The table below lists the density of states near the Fermi level and net spin moment per atom of 15 films that contain titanium, all calculated with PBEsol in VASP 6.6.1. The atomic positions and cell shapes had already been relaxed with PBE before the present calculations.

```
crystal,crystal structure,film,DOS within 0.2 eV of the Fermi level (states/eV per atom),net moment per atom (μB)
TiNb(110),–,"9 Å, Ti at the surface",1.81,0.42
Ti2Fe(001),–,"12 Å, Fe at the surface",1.77,0.66
Ti3Ag(111),Cu3Au type,4.7 Å,1.64,0.33
TiNb3Mn2(0001),–,"11 Å, Ti at the surface",1.22,0.00
TiIn(11-20),WC type,7.7 Å,1.21,0.21
Ti2AlHg(110),–,"8 Å, Hg at the surface",1.19,0.05
Ti2V3Fe5(110),–,"10 Å, Ti at the surface",0.95,0.07
TiCo(110),CsCl type,12.7 Å,0.90,0.19
TiPtSi2(010),–,"7 Å, Ti at the surface",0.73,0.00
TiInAs2(11-20),P3m1,8.4 Å,0.65,0.05
TiRuO4(100),Cmmm,6.5 Å,0.53,0.29
KTiS2(11-20),R-3m,7.3 Å,0.50,0.21
TiMo2N3(11-20),–,"9 Å, Ti at the surface",0.46,0.09
TiVO4(100),I-4m2,7.5 Å,0.39,0.13
Ti2CrN3(010),Immm,8.4 Å,0.37,0.39
```

No clear trend links the density of states near the Fermi level to the net spin moment per atom among the entries listed.